**Crystals that contain gallium: elastic constant C11 and shear modulus**

The table lists 10 crystals that contain gallium with their elastic constant C11 and shear modulus. All values were calculated with PBEsol in VASP.

```
crystal              C11 (GPa)  shear modulus (GPa)
BaAlGa (P-6m2)              83                25.61
Al2GaIn3Sb6 (P-4m2)         86                24.48
Ga6Sb3As2P (P3m1)          113                35.99
GaIn2P3 (P-3m1)            133                37.80
Al2GaIn2P5 (R3m)           137                40.26
Y6AlGaC2 (Fm-3m)           183                66.31
Al2GaAsN2 (P3m1)           201                45.43
Ta3Ga2 (P4/mbm)            352               120.14
TaGaRu2 (Heusler)          432               128.88
Cr3GaO (Pm-3m)             510               121.84
```

Of all crystals here, TaGaRu2 has the highest shear modulus. Its value is 128.88 GPa. The lowest shear modulus belongs to Al2GaIn3Sb6, with 24.48 GPa. The table shows a trend. When the shear modulus is higher, the elastic constant C11 is mostly higher too. Al2GaIn3Sb6 and BaAlGa are a counterexample. With 25.61 GPa against 24.48 GPa, BaAlGa has the higher shear modulus. But its elastic constant C11 is lower: 83 GPa, against 86 GPa for Al2GaIn3Sb6. The mean shear modulus is 40.42 GPa for the 5 crystals that contain aluminium, and 88.93 GPa for the rest.